This section looks at 7 point defects in crystals that contain hydrogen. For each of them, the gap between filled and empty levels and maximum atomic spin moment were calculated with PBE+D3(BJ), using VASP 6.6.1. A separate method, PBEsol, was used to relax the crystal structures before these calculations were made.

| crystal | crystal structure | defect | gap between filled and empty levels (eV) | max. spin moment of an atom (μB) |
|---|---|---|---|---|
| LiH | R-3m | H vacancy, −2.4% biaxial strain in the (111) plane, cell of 53 atoms | 0.9 | 0.03 |
| RbNaH2O2 | Pm | N-doped, cell of 36 atoms | 0.9 | 0.59 |
| Rb4HCl3 | P4/mmm | Se-doped, cell of 32 atoms | 0.0 | 0.31 |
| CsHSO4 | P2_1/c | F-doped, cell of 28 atoms | 1.2 | 0.22 |
| NaAlH2CO5 | Imma | P-doped, cell of 40 atoms | 0.7 | 0.34 |
| LiH2BrO | Cmcm | Se-doped, cell of 40 atoms | 0.0 | 0.46 |
| Al2H2SO3 | – | Al vacancy (4-fold site), sheet, cell of 31 atoms | 0.1 | 0.21 |

Knowing the maximum atomic spin moment of a crystal here does not say much about its gap between filled and empty levels.